# Calculated formation energy and mean nearest-neighbour distance for crystals of space group R-3m that contain carbon

We calculated formation energy and mean nearest-neighbour distance for 7 crystals of space group R-3m that contain carbon. The method was PET-MAD-S 1.6 and the program was UPET. The results are collected in the table below.

| crystal | formation energy (eV/atom) | mean nearest-neighbour distance (Å) |
|---|---|---|
| TiNbC2 | −0.896 | 2.1937 |
| TaVC2 | −0.653 | 2.1422 |
| TaNbCN | −0.978 | 2.1976 |
| Ti4C3 | −0.682 | 2.0739 |
| TiVC2 | −0.829 | 2.1095 |
| TiTaC2 | −0.939 | 2.1942 |
| ZrHf3C4 | −1.106 | 2.3285 |

Most crystals with a larger mean nearest-neighbour distance have a lower formation energy. This is a tendency, not a strict rule. Not every pair fits. Compare TaVC2 (mean nearest-neighbour distance 2.1422 Å, formation energy −0.653 eV/atom) with Ti4C3 (mean nearest-neighbour distance 2.0739 Å, formation energy −0.682 eV/atom). The mean nearest-neighbour distance is larger for TaVC2, and yet the formation energy is higher. The mean nearest-neighbour distance rises steadily along TiVC2 2.1095 Å, TiNbC2 2.1937 Å, TiTaC2 2.1942 Å. Each step replaces one element by the next one down its group.